Band gaps of crystals that contain lutetium: calculated values

Calculations with vdW-DF in SIESTA were made for 7 crystals that contain lutetium, and the band gaps obtained from them are listed below. The crystal structures had been relaxed beforehand with PBEsol. The column with the mean atomic mass did not come from the calculations but from the formulas.

<table>
<tr><th>crystal</th><th>band gap (eV)</th><th>mean atomic mass (u)</th></tr>
<tr><td>LuAlNiRe (F-43m)</td><td>0.00</td><td>111.7</td></tr>
<tr><td>LaLuY2O6 (Pm)</td><td>4.14</td><td>58.8</td></tr>
<tr><td>LuRu (CsCl type)</td><td>0.00</td><td>138.0</td></tr>
<tr><td>LuVO4 (I4_1/a)</td><td>2.56</td><td>48.3</td></tr>
<tr><td>LuYO3 (P2/m)</td><td>4.33</td><td>62.4</td></tr>
<tr><td>LuTiRu2 (Heusler)</td><td>0.00</td><td>106.2</td></tr>
<tr><td>LuAl3O6 (R3)</td><td>5.42</td><td>35.2</td></tr>
</table>

The band gap and the mean atomic mass largely ran against each other: a larger band gap usually came with a lower mean atomic mass. This did not hold for LuYO3 and LuVO4. The band gap of LuYO3 was larger (4.33 eV against 2.56 eV), while its mean atomic mass was higher (62.4 u against 48.3 u). The mean band gap was 4.11 eV for the 4 crystals that contain oxygen and 0.00 eV for the others.